For 11 crystals that contain tin, density and mean nearest-neighbour distance were calculated with LDA in GPAW. The table sums up what came out. Mean atomic mass is listed for reference only. It comes from the formula, not from the calculations.

```
crystal    structure  mean atomic mass (u)  density (g/cm³)  mean nearest-neighbour distance (Å)
Au2PdSn        P-6m2                   155             13.0                                 2.72
Sn3N4          Fd-3m                    59              7.7                                 2.10
SnPbSe2       P4/nmm                   121              7.6                                 2.95
GeSn2C        Pmn2_1                    81              6.5                                 2.27
SnO2       CdI2 type                    50              6.4                                 2.08
SnSe2         P6_3mc                    92              6.3                                 2.70
Zr2GeSnO8       Cmm2                    42              6.1                                 1.97
ZnSnO2          I4mm                    54              5.9                                 2.06
TiSnO4          Cmmm                    38              5.8                                 1.96
GeSnSeS       P4/mmm                    76              5.7                                 2.79
Mg4GeSn       P4/mmm                    48              3.5                                 2.78
```

- Sorting by mean atomic mass mostly sorts by mean nearest-neighbour distance as well: crystals with a higher mean atomic mass generally show a larger mean nearest-neighbour distance.
- Sn3N4 and Mg4GeSn are a case where it does not hold. Sn3N4 has 59 u for mean atomic mass and Mg4GeSn has 48 u, yet the mean nearest-neighbour distance of Sn3N4 is smaller, at 2.10 Å against 2.78 Å.
- Of all the crystals listed, SnPbSe2 has the largest mean nearest-neighbour distance (2.95 Å) and TiSnO4 the smallest (1.96 Å).